Band gaps across a set of crystals that contain selenium

Calculated values of band gaps for 7 crystals that contain selenium are collected in the table. The calculations used mTASK in VASP. The crystal structures were relaxed beforehand with another method, HSE06. Only the formula is needed for the mean atomic mass, so this column is not a calculated result.

```
crystal             band gap (eV)  mean atomic mass (u)
MgSe (zinc blende)           5.73                    52
ZnBeTeSe (I-4m2)             3.15                    70
ZnBeTeSe (Pmm2)              2.68                    70
AlAgSe2 (I-42d)              3.04                    73
Ga2CuAgSe4 (I-4)             1.12                    78
Cd4HgTe4Se (Imm2)            1.26                   124
PbSe (rock salt)             1.48                   143
```

- In most cases, the band gap is smaller where the mean atomic mass is higher.
- PbSe runs against this: its mean atomic mass is higher than that of Ga2CuAgSe4 (143 u against 78 u), yet its band gap, 1.48 eV, is larger than the 1.12 eV of Ga2CuAgSe4.
- At the top of the range, MgSe reaches a band gap of 5.73 eV. At the bottom stands Ga2CuAgSe4 with 1.12 eV.